### Computed band gap, electron affinity, surface energy and mean nearest-neighbour distance of films that contain lithium

The band gap, electron affinity, surface energy and mean nearest-neighbour distance in the following table are calculated values. They were obtained with WC in SIESTA for 7 films that contain lithium.

| crystal | crystal structure | film | band gap (eV) | electron affinity (eV) | surface energy (J/m²) | mean nearest-neighbour distance (Å) |
|---|---|---|---|---|---|---|
| Na2LiF3(10-10) | P-3m1 | 5.5 Å | 5.890 | 1.28 | 0.7 | 2.035 |
| LiAlO2(001) | P4_12_12 | 9.4 Å | 3.749 | 2.61 | 1.9 | 1.781 |
| Li2ZnCdP2(11-20) | R3m | 8.4 Å | 1.264 | 2.82 | 0.7 | 2.471 |
| LiZnP(110) | half-Heusler | 10.2 Å | 1.077 | 2.94 | 0.8 | 2.435 |
| LiAg2Br3(100) | Cmmm | 8.4 Å | 1.146 | 3.96 | 0.2 | 2.772 |
| LiAgF2(110) | Pmn2_1 | 8.5 Å | 1.815 | 4.62 | 0.2 | 1.939 |
| LiCuO2(100) | C2/m | 5.0 Å | 0.246 | 5.84 | 0.4 | 1.903 |

If you compare the band gap and the electron affinity column, you will see that a larger band gap mostly goes with a smaller electron affinity. One exception is LiAgF2(110), whose band gap of 1.815 eV is larger than the 1.077 eV of LiZnP(110), whilst its electron affinity, 4.62 eV, is larger than 2.94 eV.